### Results for crystals of space group Cmmm that contain oxygen: maximum zone-centre phonon frequency without LO shift, Young's modulus and bulk modulus

Below are the maximum zone-centre phonon frequency without LO shift, Young's modulus and bulk modulus of 13 crystals of space group Cmmm that contain oxygen. All values come from MACE-MPA-0 calculations run in MACE.

```
crystal     max. phonon at Γ, no LO shift (cm⁻¹)  Young's modulus (GPa)  bulk modulus (GPa)
ErWO4                                     764.29                  199.3                 176
MgAs2O6                                   763.59                  230.8                 146
MgSb2O6                                   757.32                  212.4                 148
ScNbO4                                    745.22                  210.9                 173
Zr3GeO8                                   737.16                  218.2                 181
Zr2NbSiO8                                 735.35                  231.6                 200
V3PbO8                                    714.29                  214.6                 190
TaRu3O8                                   663.92                  161.4                 211
GePbO4                                    650.10                  195.9                 164
SrLiNb2O6                                 642.39                  205.9                 154
MgBi2O6                                   616.48                  133.5                 114
CoCuO4                                    578.63                   88.5                 154
SrCa2Ni3O6                                415.59                  138.6                  84
```

There is a positive tendency: where the maximum zone-centre phonon frequency without LO shift is higher, the Young's modulus is usually higher. ErWO4 is an exception to this: its maximum zone-centre phonon frequency without LO shift is higher than that of Zr2NbSiO8 (764.29 cm⁻¹ against 735.35 cm⁻¹), yet its Young's modulus is lower (199.3 GPa against 231.6 GPa).